## Table of electron affinity, ionisation energy and band gap for films that contain selenium

This table summarises the electron affinity, ionisation energy and band gap of 19 films that contain selenium. Each value comes from an LDA calculation run in GPAW. Structural relaxation was carried out separately, using PBE, before the properties were calculated.

```
crystal,crystal structure,film,electron affinity (eV),ionisation energy (eV),band gap (eV)
Be3Se2S(11-20),–,"11 Å, S at the surface",1.84,6.099,4.26
Zn3TeSeS(010),Cm,4.1 Å,3.34,5.993,2.65
Ca2Zn2SeS3(11-20),P3m1,6.3 Å,3.17,5.385,2.22
Mg3TeSeS(11-20),P3m1,8.6 Å,3.77,5.917,2.14
Al2SeS(100),Pmn2_1,3.7 Å,3.68,5.807,2.12
ZnBe3TeSe2S(010),Cm,3.8 Å,3.75,5.488,1.74
Cd2SeS(11-20),–,"8 Å, Se at the surface",4.56,6.207,1.65
Bi2SeO2(101),I4/mmm,7.5 Å,3.48,5.054,1.58
ZnSe(110),zinc blende,10.1 Å,4.37,5.915,1.54
MgCd2Te2Se(11-20),P3m1,9.1 Å,4.22,5.761,1.54
Cd3TeSeS(010),Cm,8.8 Å,4.59,5.873,1.28
Cd2HgSeS2(11-20),P3m1,8.5 Å,4.92,5.981,1.06
ZnHg2SeS2(11-20),P3m1,8.3 Å,4.99,5.912,0.92
CdHgSeS(11-20),R3m,8.6 Å,5.00,5.904,0.90
Zn2Hg3Te4Se(010),Cm,9.0 Å,4.48,5.315,0.83
Sr3Cd3Ge3Te8Se4(100),–,"13 Å, Se at the surface",4.93,5.597,0.67
Sn3Te2Se(11-20),P-3m1,8.9 Å,4.26,4.848,0.59
Ge2Sn2Te3Se(010),Cm,10.8 Å,4.38,4.964,0.59
Te5Se(100),C2,5.8 Å,5.47,5.708,0.24
```

In terms of band gap, the extremes are Be3Se2S(11-20) (4.26 eV) and Te5Se(100) (0.24 eV). As a rule, though not in every case, the band gap is smaller where the electron affinity is larger. Compare Cd2HgSeS2(11-20) with Sn3Te2Se(11-20): the former has the larger electron affinity, at 4.92 eV against 4.26 eV, but its band gap of 1.06 eV is larger than the 0.59 eV of Sn3Te2Se(11-20).